**Films that contain titanium compared by mean nearest-neighbour distance and surface energy**

Below are mean nearest-neighbour distance and surface energy of 16 films that contain titanium. None of the values is measured. They were computed in UPET 0.3.1 with PET-OMat-S.

```
crystal          crystal structure    film  mean nearest-neighbour distance (Å)  surface energy (J/m²)
Ti3Cr2N5(100)                 C2/m  17.0 Å                                1.999                  2.247
TiSi2(001)                    Fddd   6.4 Å                                2.526                  1.725
TiNiSi4(11-20)                R-3m   3.7 Å                                2.323                  1.416
TiVO4(100)                    Cmmm   9.8 Å                                1.877                  0.708
TiAs(11-20)              NiAs type   3.6 Å                                2.513                  0.853
TiO2(001)                 P4_2/mnm   4.4 Å                                1.883                  1.816
Ti4Al2CN(10-10)              P-3m1  10.4 Å                                2.245                  2.417
TiB(001)                      Pnma   9.1 Å                                2.018                  2.947
TiMo(110)                CsCl type  11.1 Å                                2.664                  1.909
Ti2Sb(001)                  I4/mmm  22.2 Å                                2.792                  0.786
TiNbO4(100)                  I-4m2   3.9 Å                                1.903                  0.521
Ti2AlGa(110)                P4/mmm   6.0 Å                                2.776                  1.508
Ti2Si3Ge(100)                   C2   6.4 Å                                2.566                  1.675
HfTiO4(100)                  I-4m2   7.7 Å                                1.912                  0.675
TiN(001)                 rock salt   8.4 Å                                2.055                  1.103
TiSi(100)                     Pnma  16.1 Å                                2.477                  2.276
```

The largest mean nearest-neighbour distance belongs to Ti2Sb(001), at 2.792 Å. The smallest belongs to TiVO4(100), at 1.877 Å. No clear trend links the surface energy to the mean nearest-neighbour distance here. Compare Ti3Cr2N5(100) and TiSi(100). Their surface energies are 2.247 J/m² and 2.276 J/m², nearly equal. Their mean nearest-neighbour distances are 1.999 Å and 2.477 Å, clearly apart.